**Films that contain aluminium compared by electron affinity and minimum direct gap**

Below are electron affinity and minimum direct gap for 13 films that contain aluminium. All values come from r2SCAN calculations run in VASP. Before these calculations, the structures were relaxed with LDA.

| crystal | crystal structure | film | electron affinity (eV) | minimum direct gap (eV) |
|---|---|---|---|---|
| Sc2AlIn3N6(010) | C2/m | 14.3 Å | 3.205 | 0.918 |
| AlGa4As5(010) | Cm | 6.0 Å | 4.875 | 0.923 |
| GaAlAs2(010) | Cm | 6.0 Å | 4.461 | 1.222 |
| AlSb(110) | zinc blende | 10.8 Å | 4.354 | 1.406 |
| Al5InSb6(10-10) | P31m | 13.1 Å | 3.946 | 1.523 |
| AlGa2Sb3(11-20) | P3m1 | 4.3 Å | 3.725 | 1.568 |
| YScAlN3(11-20) | P3m1 | 9.5 Å | 1.900 | 1.613 |
| AlGaSbAs(11-20) | P3m1 | 8.3 Å | 3.945 | 1.629 |
| InAlN2(110) | I-42d | 9.9 Å | 3.979 | 1.676 |
| Al2AsP(11-20) | P3m1 | 5.9 Å | 4.413 | 1.704 |
| GaAl3As4(010) | Cm | 9.9 Å | 3.847 | 2.054 |
| Al3As2P(100) | I-4m2 | 3.9 Å | 3.663 | 2.537 |
| AlGaO3(11-20) | R3c | 9.7 Å | 4.363 | 2.987 |

The largest electron affinity belongs to AlGa4As5(010) with 4.875 eV, the smallest electron affinity to YScAlN3(11-20) with 1.900 eV. Knowing the minimum direct gap of a crystal in this table says little about its electron affinity. The mean electron affinity is 3.028 eV among the 3 crystals that contain nitrogen and 4.159 eV among the others.